# Band gaps for a set of crystals that contain oxygen

For 8 crystals that contain oxygen, the band gaps given here were calculated with RPBE, using Quantum ESPRESSO. Structural relaxation had been done earlier, with PBEsol. The mean atomic mass is included for comparison. It follows from the formula and was not calculated.

| crystal | band gap (eV) | mean atomic mass (u) |
|---|---|---|
| WO2 (rutile) | 0.000 | 71.95 |
| Co2PdPbO4 (P2/m) | 0.000 | 61.94 |
| Co2PdPtO4 (C2/m) | 0.000 | 60.42 |
| HfNbO4 (P2_1/m) | 0.000 | 55.90 |
| ZrHfO4 (P2_1/m) | 4.405 | 55.62 |
| Sr2HfTiO6 (I4/m) | 2.864 | 49.76 |
| ZrSO (I-4m2) | 0.414 | 46.43 |
| TiMnO3 (R-3) | 1.221 | 30.16 |

Taken as a whole, the table shows a tendency for the mean atomic mass to be lower in crystals whose band gap is larger. For ZrHfO4 (band gap 4.405 eV, mean atomic mass 55.62 u) and ZrSO (band gap 0.414 eV, mean atomic mass 46.43 u), the tendency fails: the larger band gap belongs to ZrHfO4, yet its mean atomic mass is higher. Among the 3 crystals that contain hafnium, the band gap averages 2.423 eV, while the others average 0.327 eV.